We calculated the net spin moment per atom and formation energy of 10 crystals that contain iron using PBE+D3(BJ) as implemented in VASP 6.6.1, and the results are collected in the following table.

| crystal | net moment per atom (μB) | formation energy (eV/atom) |
|---|---|---|
| Fe4Te3Se (Amm2) | 0.96 | -0.104 |
| Sr2CaFe2Sb2O8 (I4/mmm) | 0.36 | -1.873 |
| Fe4Te3S (I4mm) | 0.91 | -0.152 |
| NbFeAs2Cl2 (P-6m2) | 0.04 | -0.479 |
| FeRuTeC (Pmn2_1) | 0.36 | 0.251 |
| Sr2CdFe2Sb2O8 (I4/mmm) | 0.36 | -1.560 |
| NbFeTe3 (P2_1/m) | 0.36 | -0.290 |
| NbFeW2S8 (P3m1) | 0.12 | -0.852 |
| FeCuPCl (Pmm2) | 0.00 | -0.056 |
| Sr2ZnFe2Sb2O8 (I4/mmm) | 0.38 | -1.580 |

Of all entries, FeRuTeC shows the highest formation energy, 0.251 eV/atom, and Sr2CaFe2Sb2O8 the lowest, -1.873 eV/atom. The data do not reveal a clear dependence of the formation energy on the net spin moment per atom. For the 3 crystals that contain oxygen, the mean formation energy amounts to -1.671 eV/atom, whereas the other crystals have a mean of -0.240 eV/atom.